Mean nearest-neighbour distance and shear modulus of crystals of space group Imm2

This table holds 7 crystals of space group Imm2. Each row gives the mean nearest-neighbour distance and shear modulus, calculated with PBEsol in VASP.

| crystal | mean nearest-neighbour distance (Å) | shear modulus (GPa) |
|---|---|---|
| Zn2HgTe2Se | 2.5877 | 20.31 |
| Cd2HgSeS2 | 2.5501 | 16.27 |
| CdHg4S5 | 2.5406 | 16.10 |
| Al2GaAs3 | 2.4561 | 40.46 |
| Cu2SiSeS2 | 2.2036 | 35.13 |
| As3N5 | 1.8246 | 60.72 |
| GaB2N3 | 1.6208 | 228.67 |

The mean nearest-neighbour distance of Zn2HgTe2Se is 2.5877 Å. This is the largest value here. The smallest value belongs to GaB2N3, at 1.6208 Å. Crystals with a larger mean nearest-neighbour distance mostly have a lower shear modulus. An exception is Zn2HgTe2Se against CdHg4S5: Zn2HgTe2Se has the larger mean nearest-neighbour distance of the two (2.5877 Å against 2.5406 Å), yet its shear modulus of 20.31 GPa is higher than that of CdHg4S5 (16.10 GPa).